Crystals that contain sodium: elastic constant C44, elastic constant C12, band gap and elastic constant C11

Each row is one of 8 crystals that contain sodium, and the columns give its elastic constant C44, elastic constant C12, band gap and elastic constant C11 as calculated with optB88-vdW using SIESTA.

| crystal | structure | C44 (GPa) | C12 (GPa) | band gap (eV) | C11 (GPa) |
|---|---|---|---|---|---|
| NaPt2 | cubic Laves | 86.0 | 93.25 | 0.0 | 199 |
| NaNbO2 | P6_3/mmc | 83.7 | 107.60 | 1.5 | 364 |
| NaCu2 | cubic Laves | 42.4 | 47.80 | 0.0 | 108 |
| NaNbSe2 | P6_3/mmc | 41.8 | 42.65 | 0.6 | 131 |
| Na2O | Pn-3m | 13.5 | 32.89 | 0.7 | 26 |
| Na2Zn | I4/mcm | 11.6 | 17.14 | 0.0 | 32 |
| NaBi | P4/mmm | 11.0 | 10.37 | 0.0 | 70 |
| NaBr | rock salt | 9.9 | 9.57 | 4.3 | 49 |

Compare the band gap and elastic constant C44 columns: no clear pattern links them.